Calculated shear modulus and elastic constant C13 for crystals that contain tellurium

For 15 crystals that contain tellurium, the table gives the shear modulus and elastic constant C13 as calculated with PET-OMAD-S in UPET.

```
crystal      structure  shear modulus (GPa)  C13 (GPa)
PdTe         NiAs type                   24         84
Zn4TeSeS2        I-42m                   29         50
ZnCu2GeTe4       I-42m                   22         45
Cd5TeSe4         I-4m2                   14         43
Zn3Te2S          I-4m2                   27         43
LiCu2AgTe2       P-3m1                   14         43
Zn6Te3Se2S        P3m1                   25         32
Hg5Te2Se3          R3m                   12         32
Hg4Te2SeS         P3m1                   12         32
Hg4Te3Se           R3m                   11         30
Mg2Cd2HgTe5        R3m                   11         27
LiIn2AgTe4         I-4                   14         27
MgZnTe2            R3m                   15         26
Na2CdSnTe4       I-42m                    9         13
RbInTe2         I4/mcm                    9         13
```

In most cases, a crystal with a higher shear modulus also has a higher elastic constant C13. Compare MgZnTe2 with Hg5Te2Se3. The shear modulus of MgZnTe2 is higher (15 GPa against 12 GPa), while its elastic constant C13 is lower (26 GPa against 32 GPa).